# Young's modulus and elastic constant C13 calculated for crystals that contain gold

Calculated values of the Young's modulus and elastic constant C13 are reported for 15 crystals that contain gold. All calculations were performed with UPET at the PET-OMat-S level.

\begin{tabular}{lrrr}
\hline
crystal & structure & Young's modulus (GPa) & C13 (GPa) \\
\hline
GaAuBi2 & P3m1 & 9.7 & 32.8 \\
AuSi & NiAs type & 25.2 & 91.2 \\
Zn2AuPtGe2 & R3m & 34.5 & 80.0 \\
Mg6CuAu & P4/mmm & 37.7 & 46.9 \\
CuAu3Sn4 & P-3m1 & 62.3 & 53.2 \\
AuAsO2 & R-3m & 62.4 & 101.0 \\
V2CuAuSe4 & P-6m2 & 67.4 & 63.8 \\
Co2CuAuSn2 & P-3m1 & 70.3 & 84.3 \\
Au5Pd3 & P4mm & 73.8 & 144.8 \\
NiAuSn & I4/mmm & 75.2 & 89.3 \\
Mn2AuSi & P4/mmm & 98.1 & 101.9 \\
Cu6Au & R-3m & 108.8 & 97.6 \\
NiAuPd2 & P3m1 & 116.4 & 119.7 \\
GaAuO2 & R-3m & 147.4 & 92.2 \\
Co2AuSn & P4/mmm & 161.5 & 124.4 \\
\hline
\end{tabular}

A higher elastic constant C13 is generally accompanied by a higher Young's modulus, although the trend is not strict. This tendency is not followed by Au5Pd3 and GaAuO2. Although the elastic constant C13 of Au5Pd3 is higher (144.8 GPa against 92.2 GPa), its Young's modulus of 73.8 GPa is lower than the 147.4 GPa of GaAuO2. With 161.5 GPa, the Young's modulus of Co2AuSn is the highest in the set. The lowest Young's modulus, 9.7 GPa, is calculated for GaAuBi2.